Here we present band gap and volume per atom for 20 crystals that contain boron, all calculated with PBE+D3 in CP2K.

| crystal | band gap (eV) | volume per atom (Å³) |
|---|---|---|
| InB6P7 (Fmm2) | 0.0 | 17.62 |
| LaB12 (Fm-3m) | 0.0 | 8.44 |
| AlB5P6 (Amm2) | 0.0 | 17.34 |
| Al3BSb2As2 (Pmm2) | 0.0 | 23.71 |
| In4B4As3P5 (Pmm2) | 0.0 | 18.82 |
| Al3B2Sb4As (Imm2) | 0.0 | 23.83 |
| InBAs2 (P3m1) | 0.0 | 20.90 |
| In4B4Sb5As3 (Pmm2) | 0.0 | 24.10 |
| GaBP2 (R3m) | 0.4 | 15.86 |
| AlB5P6 (P-62m) | 0.5 | 17.15 |
| AlBAs2 (R3m) | 0.5 | 18.51 |
| B3SbAsP (P3m1) | 0.6 | 14.51 |
| AlGaBP3 (P3m1) | 0.9 | 17.55 |
| In2B3N5 (Imm2) | 1.2 | 9.11 |
| MgB2C2 (P-3m1) | 2.1 | 7.38 |
| Zn4B3SbO10 (Cm) | 2.4 | 11.62 |
| AlB7N8 (P-6m2) | 2.7 | 10.12 |
| InB6N7 (Fmm2) | 3.2 | 10.29 |
| BPO4 (P3_121) | 7.1 | 9.75 |
| BPO4 (I-4) | 7.3 | 10.57 |

On average, the band gap is 5.6 eV for the 3 crystals that contain oxygen and 0.7 eV for the others. Crystals with a larger band gap tend to have a smaller volume per atom.

Compare AlGaBP3 and LaB12: the band gap is larger for AlGaBP3 (0.9 eV against 0.0 eV), while the volume per atom of AlGaBP3 is larger (17.55 Å³ against 8.44 Å³). We see the same departure for BPO4 (I-4) compared with MgB2C2. The band gap is larger for BPO4 (I-4) (7.3 eV against 2.1 eV), yet the volume per atom is larger for BPO4 (I-4) (10.57 Å³ against 7.38 Å³).